**Maximum atomic spin moment and change in volume per atom in point defects in crystals that contain strontium**

This table covers 13 point defects in crystals that contain strontium. It gives their maximum atomic spin moment and change in volume per atom, calculated with r2SCAN. The program was VASP 6.6.1.

```
crystal    crystal structure                      defect  max. spin moment of an atom (μB)  change in volume (%)
Sr2NiWO6                I4/m                     16.7% N                              0.96                  -3.0
SrRuP2O8                C2/m                     12.5% N                              0.66                   0.9
BaSrO2                 P-6m2   N-doped, cell of 36 atoms                              0.56                   0.8
BaSrTi2O6               P4mm                     4.17% N                              0.47                   0.3
Sr6GaN5             P6_3/mcm   C-doped, cell of 24 atoms                              0.35                   1.1
Sr2SiCN4                C2/m   B-doped, cell of 32 atoms                              0.35                  -0.1
SrMg2N2                P-3m1   C-doped, cell of 30 atoms                              0.33                   1.5
Sr2BrN                  R-3m   C-doped, cell of 28 atoms                              0.33                   1.5
SrSe               rock salt  As-doped, cell of 32 atoms                              0.30                   0.3
Sr2ZnN2               I4/mmm  Bi-doped, cell of 25 atoms                              0.26                  -0.8
Sr3P4                   Fdd2   S-doped, cell of 28 atoms                              0.18                   0.6
SrSnB2O6                 R-3  Bi-doped, cell of 40 atoms                              0.18                   2.6
Sr3CrN3               P6_3/m  Cu-doped, cell of 28 atoms                              0.07                  -1.1
```

There is no clear link between the change in volume per atom and the maximum atomic spin moment in these data. Of all entries, Sr2NiWO6 with 16.7% N has the largest maximum atomic spin moment: 0.96 μB. At the other end is Cu-doped Sr3CrN3, with 0.07 μB.